# Point defects in crystals that contain magnesium: change in volume per atom, distance to the site's neighbours and density of states near the Fermi level

This entry covers 14 point defects in crystals that contain magnesium. Their change in volume per atom, distance to the site's neighbours and density of states near the Fermi level were calculated with PBE, using VASP.

```
crystal,crystal structure,defect,change in volume (%),mean distance to neighbours (Å),DOS within 0.4 eV of the Fermi level (states/eV per atom)
Mg3FeB8,Cmmm,"Zn-doped, cell of 24 atoms",-0.07,2.4429,0.323
MgTiCu2,P4/mmm,12.5% Ta,0.12,2.6568,0.696
MgZn,P6_3/mmc,5.56% Al,0.60,2.7274,0.328
MgHgPtSi,P6_3mc,"Zn-doped, cell of 32 atoms",-1.15,2.8268,0.348
Mg4P2Se,P4/mmm,"Bi-doped, cell of 28 atoms",2.12,2.8489,0.343
LiMg3Ag4,Im-3m,"Mn-doped, cell of 32 atoms",-0.07,2.8546,0.358
Mg2Pb,antifluorite,12.5% Al,-1.58,2.8666,0.197
Mg3Au,P6_3/mmc,"Hg-doped, cell of 32 atoms",0.98,2.9922,0.295
Mg4CdAg5,P4/mmm,25% In,2.73,3.0129,0.267
Mg2Cd4Se3S3,P-3m1,"I-doped, cell of 36 atoms",3.36,3.0172,0.055
Mg2CdAs2,P-4m2,25% Ag,-0.74,3.1072,0.230
MgAl,R-3m,"Sn-doped, cell of 32 atoms",1.57,3.1127,0.439
Mg7V,Fm-3m,3.57% Na,0.86,3.1643,0.640
Y2MgGe2,P4/mbm,"La-doped, cell of 30 atoms",1.39,3.4302,0.330
```

Knowing the density of states near the Fermi level of a crystal in this table says little about its distance to the site's neighbours.